You'll find 8 crystals of two elements listed below together with their shear modulus, Poisson's ratio and elastic constant C12, each calculated with PET-MAD-S 1.6 using UPET.

| crystal | shear modulus (GPa) | Poisson's ratio | C12 (GPa) |
|---|---|---|---|
| RhMo3 (Pm-3n) | 96 | 0.2977 | 113 |
| RuGe (P2_13) | 66 | 0.3080 | 124 |
| RhW (P4/mmm) | 119 | 0.3138 | 84 |
| CoSi2 (fluorite) | 62 | 0.3324 | 137 |
| Mg3Sn (P6_3/mmc) | 17 | 0.3405 | 37 |
| HgSe (zinc blende) | 13 | 0.3742 | 42 |
| Nb7V (I4/mmm) | 14 | 0.4430 | 120 |
| TiNb3 (P4/mmm) | 13 | 0.4464 | 106 |

If you compare two crystals, the one with the higher Poisson's ratio usually has the lower shear modulus. RhW goes against this: its Poisson's ratio is higher than that of RhMo3 (0.3138 against 0.2977), yet its shear modulus is higher (119 GPa against 96 GPa). Compare RuGe and RhW: nearly equal in Poisson's ratio (0.3080, 0.3138), yet clearly apart in shear modulus (66 GPa, 119 GPa).